### Calculated density and mean nearest-neighbour distance for crystals of space group P-3m1

For 9 crystals of space group P-3m1, PET-OMat-S calculations in UPET 0.3.1 yield the density and mean nearest-neighbour distance shown in the table. The mean atomic mass column reflects the formula of each crystal, not a computed value.

```
crystal,mean atomic mass (u),density (g/cm³),mean nearest-neighbour distance (Å)
Ti4NbCrN6,35.0,6.00,2.1166
Mg2ZnO3,27.0,4.56,2.1316
Ti2CN,30.4,5.09,2.1444
Ta2Nb4C3,85.5,10.01,2.1973
Hf2Ti4CN,71.8,7.86,2.3505
Zr8Al4CN3,55.7,5.52,2.4582
Zn4HgSnS6,64.4,5.66,2.5665
ErAl2Ge2,73.3,5.86,2.6417
Mn3HgTe4,109.5,6.76,2.8845
```

At 2.8845 Å, the mean nearest-neighbour distance of Mn3HgTe4 is the largest in the set. Ti4NbCrN6 has the smallest, 2.1166 Å. A higher mean atomic mass usually goes with a larger mean nearest-neighbour distance in this set. The trend fails for Ta2Nb4C3 against Zn4HgSnS6: Ta2Nb4C3 leads in mean atomic mass (85.5 u against 64.4 u), but its mean nearest-neighbour distance is smaller (2.1973 Å against 2.5665 Å).